Calculated densities of states near the Fermi level for crystals that contain silicon

This record gives calculated densities of states near the Fermi level for 7 crystals that contain silicon. The calculations were run in SIESTA with PW91. Before these calculations, all structures were relaxed with PBEsol. The mean atomic mass listed was obtained from the formula of each crystal.

| crystal | DOS within 0.2 eV of the Fermi level (states/eV per atom) | mean atomic mass (u) |
|---|---|---|
| Hf2TaNbSi4 (Pmmm) | 0.4 | 92.90 |
| SiGe2Sn (R3m) | 0.0 | 73.01 |
| V3Co2RuSi3 (Imm2) | 0.5 | 50.67 |
| CaNi2Si2 (I4/mmm) | 0.6 | 42.73 |
| CoNi2Si6 (Immm) | 0.1 | 38.31 |
| Si3C (Pmn2_1) | 0.1 | 24.07 |
| SiC (NiAs type) | 0.1 | 20.05 |

Sorting the entries by density of states near the Fermi level did not bring any order into the mean atomic mass. The density of states near the Fermi level ranged from 0.0 states/eV per atom for SiGe2Sn to 0.6 states/eV per atom for CaNi2Si2.